Computed volume per atom and density of crystals that contain oxygen

For 19 crystals that contain oxygen, the table gives the volume per atom and density. These values come from calculations with PET-OMat-S, carried out in UPET. The mean atomic mass is not a calculated result. It follows directly from the formula.

```
crystal                   mean atomic mass (u)  volume per atom (Å³)  density (g/cm³)
TaAg2SbO6 (R-3)                             61                  12.3              8.3
TiAlBi2O6 (R3)                              59                  12.2              8.0
La2TiInO6 (P4/mmm)                          54                  13.5              6.6
AgNbO3 (R-3)                                50                  14.1              5.9
TiWO4 (P2_1/c)                              49                  11.6              7.1
Ca2TaSbO6 (I4/m)                            48                  13.9              5.7
FeCuSn2O6 (R3)                              45                  11.9              6.3
Ba3CaMn4O12 (P-3m1)                         43                  13.0              5.5
CuO (wurtzite)                              40                  11.5              5.7
Nb2O5 (I4/mmm)                              38                  19.7              3.2
KNbO3 (cubic perovskite)                    36                  13.3              4.5
Ca2CdNiO6 (P4/mmm)                          35                  12.9              4.5
NbVO4 (Cmmm)                                35                  11.6              4.9
MgCdSiGeO6 (R3)                             33                   9.8              5.7
SrCaTi2O6 (I-42m)                           32                  11.9              4.5
KScO2 (R-3m)                                29                  14.1              3.4
SiGeN2O (Cm)                                29                  13.1              3.7
TiSi3O8 (C222)                              22                   9.5              3.8
Li2O3 (Pn-3m)                               12                   8.9              2.3
```

As a rule, though not a strict one, the crystals with a higher density are also those with a higher mean atomic mass. SrCaTi2O6 does not fit this tendency: its density is higher than that of Nb2O5 (4.5 g/cm³ against 3.2 g/cm³), yet its mean atomic mass is lower (32 u against 38 u).

In Nb2O5 the atoms are heavier than in SrCaTi2O6, yet Nb2O5 is the less dense of the two. The larger volume per atom, 19.7 Å³ against 11.9 Å³, explains this fully, because density is the mean atomic mass over the volume per atom. The highest density in the table belongs to TaAg2SbO6, at 8.3 g/cm³, and the lowest to Li2O3, at 2.3 g/cm³.